The following table collects the calculated mean nearest-neighbour distance, density and formation energy of 8 crystals of space group P4mm that contain iridium. The calculations were carried out in VASP at the PBEsol level.

```
crystal     mean nearest-neighbour distance (Å)  density (g/cm³)  formation energy (eV/atom)
IrWMoO9                                    1.89             6.30                      −1.551
NbAlCoIr                                   2.54            11.41                      −0.577
TiNiIrRu                                   2.55            12.48                      −0.194
Al9AgIrRu                                  2.70             6.00                      −0.250
Al4CoCu2Ir                                 2.52             7.99                      −0.495
Mn3Ir3Sn2                                  2.66            13.75                       0.033
CoIr2RuSi8                                 2.39             7.37                      −0.495
Al9CuAgIr                                  2.73             5.55                      −0.154
```

Of all crystals listed, Al9CuAgIr has the largest mean nearest-neighbour distance (2.73 Å) and IrWMoO9 the smallest (1.89 Å). The mean nearest-neighbour distance and the formation energy tend to rise together across the table. An exception is NbAlCoIr compared with CoIr2RuSi8. Although NbAlCoIr has the larger mean nearest-neighbour distance, 2.54 Å against 2.39 Å, its formation energy of −0.577 eV/atom is lower than the −0.495 eV/atom of CoIr2RuSi8.